Titanium-doped crystals: calculated change in volume per atom and substitution energy

This table holds the change in volume per atom and substitution energy that I calculated for 10 titanium-doped crystals. The calculations were done with r2SCAN+D3(BJ) in the unnamed plane-wave code.

| crystal | crystal structure | defect | change in volume (%) | substitution energy (eV) |
|---|---|---|---|---|
| ZrSnS4 | P-3m1 | Ti-doped, cell of 24 atoms | −1.89 | 1.1 |
| Hf2TaSnS8 | P3m1 | Ti-doped, cell of 48 atoms | −0.97 | 1.0 |
| HfNbSnS6 | P3m1 | Ti-doped, cell of 36 atoms | −1.28 | 0.9 |
| YSc2In2N5 | R3m | Ti-doped, cell of 40 atoms | −1.95 | 0.9 |
| Nb6AsP5 | C2 | Ti-doped, cell of 60 atoms | −0.13 | −0.2 |
| Mg3Nb6O11 | P-3m1 | Ti-doped, cell of 40 atoms | −0.77 | −0.7 |
| Bi3SbTe3Se3 | Cm | Ti-doped, cell of 30 atoms | −1.80 | −1.4 |
| InBi3Se6 | Cm | Ti-doped, cell of 30 atoms | −2.12 | −1.8 |
| Sb2TeSe2 | R3m | Ti-doped, cell of 35 atoms | −0.52 | −1.9 |
| In2Si2O7 | C2/m | Ti-doped, cell of 44 atoms | −1.10 | −2.8 |

Within this set, the substitution energy does not follow the change in volume per atom in any recognizable manner. The 3 crystals that contain niobium have a mean change in volume per atom of −0.73 %. The others have a mean of −1.48 %.

Here every defect is neutral, and the energies count atoms as exchanged with the pure elements.